Drude plasma energy, Poisson's ratio and minimum optical phonon frequency of crystals of space group P4/mmm

The table lists 9 crystals of space group P4/mmm with their Drude plasma energy, Poisson's ratio and minimum optical phonon frequency. All values were calculated with r2SCAN in the unnamed plane-wave code.

<table>
<tr><th>crystal</th><th>Drude plasma energy (eV)</th><th>Poisson's ratio</th><th>min. optical phonon at Γ (cm⁻¹)</th></tr>
<tr><td>NbWSi4</td><td>3.822</td><td>0.1681</td><td>169</td></tr>
<tr><td>TaCo2Rh</td><td>4.634</td><td>0.2628</td><td>139</td></tr>
<tr><td>Ta2RuW</td><td>4.129</td><td>0.3182</td><td>100</td></tr>
<tr><td>Ta3Ru2W</td><td>3.878</td><td>0.3374</td><td>82</td></tr>
<tr><td>TaNbW2</td><td>8.016</td><td>0.3705</td><td>143</td></tr>
<tr><td>Cu2AgRh</td><td>5.877</td><td>0.3786</td><td>41</td></tr>
<tr><td>NbCu2Ir</td><td>5.566</td><td>0.3930</td><td>122</td></tr>
<tr><td>Cu2PtW</td><td>5.467</td><td>0.4231</td><td>56</td></tr>
<tr><td>CoNiSn2</td><td>4.795</td><td>0.4447</td><td>71</td></tr>
</table>

The Poisson's ratio and the minimum optical phonon frequency tend to move in opposite ways. A higher Poisson's ratio usually comes with a lower minimum optical phonon frequency. Compare TaNbW2 and Ta2RuW: Poisson's ratio 0.3705 and 0.3182, minimum optical phonon frequency 143 cm⁻¹ and 100 cm⁻¹. Here the crystal with the higher Poisson's ratio has the higher minimum optical phonon frequency, against the trend. The minimum optical phonon frequency is highest for NbWSi4 (169 cm⁻¹) and lowest for Cu2AgRh (41 cm⁻¹). The minimum optical phonon frequency averages 145 cm⁻¹ over the 3 crystals that contain niobium. Over the other crystals it averages 82 cm⁻¹.